For this table we took 11 crystals that contain silicon and ran WC calculations in Quantum ESPRESSO to get their density of states near the Fermi level and Fermi velocity. The geometries came from an earlier relaxation with PBE. Unlike the other columns, the mean atomic mass needed no calculation, since the formula fixed it.

| crystal | structure | DOS within 0.2 eV of the Fermi level (states/eV per atom) | mean Fermi velocity (×10⁵ m/s) | mean atomic mass (u) |
|---|---|---|---|---|
| CoNiSi | half-Heusler | 1.609 | 1.919 | 48.57 |
| NiIrSi | half-Heusler | 0.866 | 3.489 | 93.00 |
| Ti2SiGe | Pmmm | 0.610 | 3.603 | 49.11 |
| Zr2SiGe | Pmmm | 0.432 | 3.919 | 70.79 |
| TiTaSi2 | R-3m | 0.626 | 3.939 | 71.25 |
| Hf2SiGe | Pmmm | 0.447 | 4.766 | 114.42 |
| TiTaSi2 | Pmm2 | 0.569 | 4.847 | 71.25 |
| TiTaSi2 | Immm | 0.479 | 5.441 | 71.25 |
| NiPdSi | half-Heusler | 0.606 | 6.702 | 64.40 |
| Ta2SiGe | Pmmm | 0.447 | 7.123 | 115.65 |
| NiSiGe | half-Heusler | 0.343 | 7.703 | 53.14 |

- For density of states near the Fermi level, the range ran from 0.343 states/eV per atom for NiSiGe up to 1.609 states/eV per atom for CoNiSi.
- We saw Fermi velocity run against density of states near the Fermi level in the main, so that a higher density of states near the Fermi level usually went with a lower Fermi velocity.
- One exception was NiPdSi against Zr2SiGe. NiPdSi had the higher density of states near the Fermi level (0.606 states/eV per atom against 0.432 states/eV per atom), yet its Fermi velocity was higher, 6.702 ×10⁵ m/s against 3.919 ×10⁵ m/s.
- For Ti2SiGe 0.610 states/eV per atom, Zr2SiGe 0.432 states/eV per atom, Hf2SiGe 0.447 states/eV per atom, the density of states near the Fermi level neither rose nor fell at every step as the element moved down its group.
- For Ti2SiGe and NiPdSi the density of states near the Fermi level was practically the same (0.610 states/eV per atom and 0.606 states/eV per atom), while the Fermi velocity was not, with 3.603 ×10⁵ m/s for Ti2SiGe and 6.702 ×10⁵ m/s for NiPdSi.